**Mean nearest-neighbour distance and surface energy across a set of films that contain silicon**

Listed below are mean nearest-neighbour distance and surface energy of 16 films that contain silicon. Every value was calculated with PET-MAD-S 1.6+D3(BJ) using UPET 0.3.1.

```
crystal            crystal structure    film  mean nearest-neighbour distance (Å)  surface energy (J/m²)
ScVSi2(100)                   Pmn2_1   7.2 Å                                 2.46                  2.128
ZrTiPt2Si2(100)               Pmn2_1   5.8 Å                                 2.48                  2.749
ZnSiN2(11-20)                    R3m   6.1 Å                                 1.74                  1.522
Zn3Si2GeN6(10-10)               P31m   4.7 Å                                 1.76                  1.813
RuSi(001)                      P2_13   4.7 Å                                 2.40                  2.647
Al2SiO5(001)                    Cmcm   9.1 Å                                 1.71                  1.595
CdSiN2(11-20)                    R3m   7.8 Å                                 1.81                  0.696
Ru2SiGe(100)                    P2_1   4.8 Å                                 2.43                  2.265
CaLi2SiO4(100)                 I-42m  12.6 Å                                 1.79                  1.401
TiPtSi(001)                     Pnma  18.3 Å                                 2.46                  2.845
Mg2SiSnN4(100)                   I-4   4.7 Å                                 1.89                  1.932
Si2CN4(100)                     Aea2  11.1 Å                                 1.47                  1.511
MgSiN2(010)                   Pna2_1   6.5 Å                                 1.77                  2.360
MgSiO3(10-11)                    R-3  11.7 Å                                 1.77                  2.164
WSi2(0001)                    P6_222   4.4 Å                                 2.52                  2.541
SiO2(101)                   P4_12_12   8.2 Å                                 1.62                  1.271
```

With 2.845 J/m², TiPtSi(001) has the highest surface energy in the table, while CdSiN2(11-20) has the lowest, 0.696 J/m². As a rule, a higher surface energy goes with a larger mean nearest-neighbour distance in this table. Against the trend, the mean nearest-neighbour distance of Al2SiO5(001) (1.71 Å) is smaller than that of CdSiN2(11-20) (1.81 Å), even though the surface energy of Al2SiO5(001) is higher, 1.595 J/m² against 0.696 J/m². The surface energy hardly separates ScVSi2(100) (2.128 J/m²) from MgSiO3(10-11) (2.164 J/m²). Their mean nearest-neighbour distance, however, does: 2.46 Å for ScVSi2(100) and 1.77 Å for MgSiO3(10-11).